# Lattice parameter c, density and mean nearest-neighbour distance for a set of crystals of space group P4_2/m

The table lists the lattice parameter c, density and mean nearest-neighbour distance of 6 crystals of space group P4_2/m, calculated with PBEsol in the unnamed plane-wave code. The mean atomic mass depends only on the formula and is therefore not a calculated result.

```
crystal     c (Å)  mean atomic mass (u)  density (g/cm³)  mean nearest-neighbour distance (Å)
PdTe         7.41                117.01            8.213                                2.597
PdSe         6.91                 92.70            7.905                                2.432
PdS          6.58                 69.24            6.819                                2.315
BaSrZrHfO6   8.33                 59.07            6.974                                2.201
BaSrZrSnO6   8.28                 53.09            6.342                                2.193
BaSrZrTiO6   8.09                 46.00            5.803                                2.132
```

The mean nearest-neighbour distance ranges from 2.132 Å for BaSrZrTiO6 to 2.597 Å for PdTe. Without exception, the crystals appear in the same order whether they are sorted by mean nearest-neighbour distance or by mean atomic mass. The mean nearest-neighbour distance increases steadily along PdS 2.315 Å, PdSe 2.432 Å, PdTe 2.597 Å, in which a single element is replaced by the heavier members of its group.